Each row holds one of 11 films that contain chlorine. The columns give mean nearest-neighbour distance and minimum direct gap. The values come from calculations with PBE in VASP 6.6.1.

```
crystal         crystal structure    film  mean nearest-neighbour distance (Å)  minimum direct gap (eV)
Cs3ClO(010)                  Pnma   9.0 Å                                 2.82                      1.2
CsRbPtCl6(110)              F-43m  14.7 Å                                 2.62                      1.9
Cd2AsCl(11-20)               P3m1   4.5 Å                                 2.56                      2.0
Cs2SnCl6(100)               Fm-3m  11.4 Å                                 2.74                      2.7
K4NaCl5(11-20)               R-3m   8.8 Å                                 2.98                      4.3
CsNaCl2(11-20)               R-3m   4.4 Å                                 2.85                      4.5
KNaCl2(11-20)                R-3m   4.3 Å                                 2.75                      4.6
K2BrCl(110)                P4/mmm   6.6 Å                                 3.20                      4.6
K2NaCl3(110)               I4/mmm  12.4 Å                                 2.93                      4.8
CaClF(11-20)             P6_3/mmc   5.9 Å                                 2.38                      4.8
Li2BrCl(110)               P4/mmm  10.7 Å                                 2.54                      5.4
```

The mean nearest-neighbour distance is largest for K2BrCl(110) (3.20 Å). It is smallest for CaClF(11-20) (2.38 Å). In this table the minimum direct gap and the mean nearest-neighbour distance show no clear relation.